### Calculated distance to the site's neighbours, density of states near the Fermi level and substitution energy of point defects in crystals that contain magnesium

Given: the distance to the site's neighbours, density of states near the Fermi level and substitution energy of 6 point defects in crystals that contain magnesium, as calculated with PBE in the unnamed plane-wave code.

| crystal | crystal structure | defect | mean distance to neighbours (Å) | DOS within 0.4 eV of the Fermi level (states/eV per atom) | substitution energy (eV) |
|---|---|---|---|---|---|
| Mg6AlSn | P-6m2 | Ag-doped, cell of 24 atoms | 3.0926 | 0.423 | -0.17 |
| Mg5Al3 | Amm2 | Zn-doped, cell of 64 atoms | 3.0417 | 0.427 | -0.08 |
| Mg2AgPd | P4/mmm | Li-doped, cell of 32 atoms | 3.0561 | 0.357 | 0.18 |
| MgAlAu2 | P6_3/mmc | Zn-doped, cell of 32 atoms | 2.6874 | 0.232 | 0.32 |
| MgTiSnTe4 | – | Bi-doped, sheet, cell of 28 atoms | 2.9927 | 0.538 | 0.49 |
| MgRuSn4 | I4/mcm | Ag-doped, cell of 24 atoms | 2.9919 | 0.241 | 0.55 |

Crystals with a higher substitution energy mostly have a smaller distance to the site's neighbours. Li-doped Mg2AgPd and Zn-doped Mg5Al3 go against it. Although the substitution energy of Li-doped Mg2AgPd (0.18 eV) is higher than that of Zn-doped Mg5Al3 (-0.08 eV), its distance to the site's neighbours (3.0561 Å) is larger than the 3.0417 Å of Zn-doped Mg5Al3. At 3.0926 Å, the distance to the site's neighbours of Ag-doped Mg6AlSn is the largest. At 2.6874 Å, that of Zn-doped MgAlAu2 is the smallest.

Neutral defects only, with energies for exchange of atoms with the pure elements.